## Table: volume per atom and minimum optical phonon frequency of crystals of space group Cmmm that contain oxygen

Here are volume per atom and minimum optical phonon frequency for 18 crystals of space group Cmmm that contain oxygen. None of these are measured. They were calculated with SevenNet-l3i5 in SevenNet. Unlike the other columns, the mean atomic mass is not computed. The formula gives it.

\begin{tabular}{lrrr}
\hline
crystal & mean atomic mass (u) & volume per atom (Å³) & min. optical phonon at Γ (cm⁻¹) \\
\hline
GaHgO2 & 76 & 18.51 & -27.6 \\
Lu3TaO7 & 74 & 13.01 & -191.1 \\
IrWO4 & 73 & 11.64 & 107.7 \\
LuTaO4 & 70 & 13.01 & -92.9 \\
Hf3SnO8 & 65 & 11.04 & -244.1 \\
Hf3TiO8 & 59 & 10.52 & -242.1 \\
Ba3Ru2SnO9 & 58 & 13.89 & 81.3 \\
BiAsO4 & 58 & 13.17 & 63.3 \\
Zr2HfSn3O9 & 57 & 14.64 & -166.1 \\
HfTi2TaO8 & 49 & 11.63 & 67.1 \\
ZrTeO4 & 47 & 14.03 & -311.3 \\
Sc4TeSeO4 & 45 & 16.17 & -94.6 \\
Zr2HfSiO8 & 43 & 11.73 & 95.0 \\
HfTi2NbO8 & 41 & 11.64 & 76.9 \\
V3WO8 & 39 & 11.02 & -578.3 \\
HfTi2VO8 & 38 & 11.08 & -86.8 \\
ZrTiO4 & 34 & 12.01 & -203.4 \\
NbPO4 & 31 & 9.96 & 77.6 \\
\hline
\end{tabular}

There is no clear link between volume per atom and minimum optical phonon frequency in these data. Look for negative values in the phonon table. Each one is an imaginary frequency. Where one appears, the structure is not stable in this form.